Calculated heat capacity at 300 K and density of crystals of the CsCl type

Listed here are 9 crystals of the CsCl type together with their heat capacity at 300 K and density. The calculations used PBEsol as implemented in Quantum ESPRESSO.

| crystal | isobaric heat capacity at 300 K (J/(K·mol of atoms)) | density (g/cm³) |
|---|---|---|
| BaSr | 26.2 | 3.4 |
| LaCd | 25.7 | 7.2 |
| LaTl | 25.7 | 9.5 |
| YTl | 25.6 | 9.4 |
| CaHg | 25.5 | 7.8 |
| CaTl | 25.4 | 7.3 |
| LiTl | 24.8 | 8.8 |
| TaW | 24.5 | 18.4 |
| ZrOs | 23.9 | 13.6 |

Crystals with a higher heat capacity at 300 K mostly have a lower density. The trend does not hold for LaTl and CaTl. Although the heat capacity at 300 K of LaTl is higher (25.7 J/(K·mol of atoms) versus 25.4 J/(K·mol of atoms)), its density is higher (9.5 g/cm³ versus 7.3 g/cm³). At the top of the range in density stands TaW with 18.4 g/cm³. At the bottom stands BaSr with 3.4 g/cm³.